We calculated the formation energy, density of states near the Fermi level and density of 17 crystals of space group P3m1 with PBE, using VASP, and list them in the following table.

```
crystal      formation energy (eV/atom)  DOS within 0.2 eV of the Fermi level (states/eV per atom)  density (g/cm³)
Al2Mo2CN3                       -0.2718                                                       0.33            6.382
Al5NiPt4                        -0.7057                                                       0.41            9.522
NiPt4Si5                        -0.4898                                                       0.37           10.158
Si3Pb4C                          0.7631                                                       0.27            6.857
In3NiAg                         -0.0504                                                       0.29            8.181
CoNiCu2                          0.0530                                                       0.96            8.890
TaGeSnC                          0.6691                                                       0.53            8.528
Tl2CO                            0.5391                                                       0.23            9.435
CdGeN2                           0.3449                                                       0.14            6.294
Pd2Ir2SiGe                      -0.3212                                                       0.53           12.722
TiNb2MoN4                       -1.0238                                                       0.39            7.667
TiVWN3                          -0.8826                                                       0.51            9.412
NbCrC                           -0.2640                                                       0.49            7.230
In2Au3SnBi3                     -0.1103                                                       0.43           10.525
GaCuO2                          -1.0374                                                       0.41            5.463
Si5Pb                            0.2455                                                       0.15            4.121
CaGeCO                          -0.0185                                                       0.99            3.319
```

Compared across the table, formation energy and density of states near the Fermi level follow no evident pattern. Values of formation energy range from -1.0374 eV/atom for GaCuO2 to 0.7631 eV/atom for Si3Pb4C. Averaged over the 6 crystals that contain carbon, the formation energy is 0.2362 eV/atom, against -0.3616 eV/atom for the rest.